Calcium-doped crystals that contain silicon compared by change in volume per atom and distance to the site's neighbours

The table below gives the change in volume per atom and distance to the site's neighbours of 6 calcium-doped crystals that contain silicon, calculated with r2SCAN in VASP 6.6.1.

| crystal | crystal structure | defect | change in volume (%) | mean distance to neighbours (Å) |
|---|---|---|---|---|
| Mg2Si | antifluorite | Ca-doped, cell of 24 atoms | 2.73 | 2.833 |
| BaAlSi | P-6m2 | Ca-doped, cell of 24 atoms | -2.26 | 3.507 |
| BaPtSi3 | I4mm | Ca-doped, cell of 25 atoms | -2.08 | 3.309 |
| BaSi2 | P6/mmm | Ca-doped, cell of 36 atoms | -1.35 | 3.409 |
| WSi2 | I4/mmm | Ca-doped, cell of 27 atoms | 3.56 | 2.724 |
| SrSi2 | I4_1/amd | Ca-doped, cell of 30 atoms | -1.00 | 3.257 |

In most cases, going to a crystal with a larger change in volume per atom brings a smaller distance to the site's neighbours. A counterexample is Ca-doped BaSi2, which has a larger change in volume per atom than Ca-doped BaPtSi3 (-1.35 % against -2.08 %) and still a distance to the site's neighbours that is larger (3.409 Å against 3.309 Å). Among the crystals that contain barium, of which there are 3, the change in volume per atom averages -1.90 %. The rest of the table averages 1.76 %. Of all the crystals listed, Ca-doped WSi2 has the largest change in volume per atom (3.56 %) and Ca-doped BaAlSi the smallest (-2.26 %).